The values of density and mean nearest-neighbour distance in this table are calculated, not measured. They come from r2SCAN+D3(BJ) runs in VASP 6.6.1 for 19 crystals that contain selenium.

| crystal | density (g/cm³) | mean nearest-neighbour distance (Å) |
|---|---|---|
| ReMoTeSeS2 (P3m1) | 7.736 | 2.472 |
| Bi3SbTe3SeS2 (Cm) | 6.947 | 2.869 |
| Bi3SbSe4S2 (Cm) | 6.805 | 2.801 |
| TaNbTe2Se2 (P3m1) | 7.688 | 2.661 |
| In4TeSe2S (P3m1) | 5.322 | 2.666 |
| TaWSe3S (P3m1) | 8.493 | 2.518 |
| TiMoSe4 (P-6m2) | 6.000 | 2.542 |
| HfTeSe (P-3m1) | 7.631 | 2.734 |
| ZrHf2Te2Se2S2 (C2) | 6.344 | 2.636 |
| Re2SeS3 (P-3m1) | 8.245 | 2.405 |
| TiPtTe2Se2 (Cm) | 7.546 | 2.542 |
| TaSnSe4 (P-3m1) | 7.057 | 2.648 |
| W4Se5S3 (P3m1) | 8.687 | 2.479 |
| MgSe (rock salt) | 4.294 | 2.713 |
| Bi8Se3S (P3m1) | 8.818 | 2.985 |
| Se2C (R-3c) | 3.195 | 1.694 |
| Y2Bi2Te3Se3 (Cm) | 6.436 | 2.927 |
| BiSb5Te7Se2 (Cm) | 6.456 | 2.962 |
| SnTeSe (P3m1) | 6.197 | 2.825 |

Of all entries, Bi8Se3S shows the highest density (8.818 g/cm³). The lowest density belongs to Se2C (3.195 g/cm³). The mean nearest-neighbour distance and the density show no clear relation in this table. Bi8Se3S and BiSb5Te7Se2 have nearly the same mean nearest-neighbour distance, at 2.985 Å and 2.962 Å. Their density differs clearly, at 8.818 g/cm³ and 6.456 g/cm³.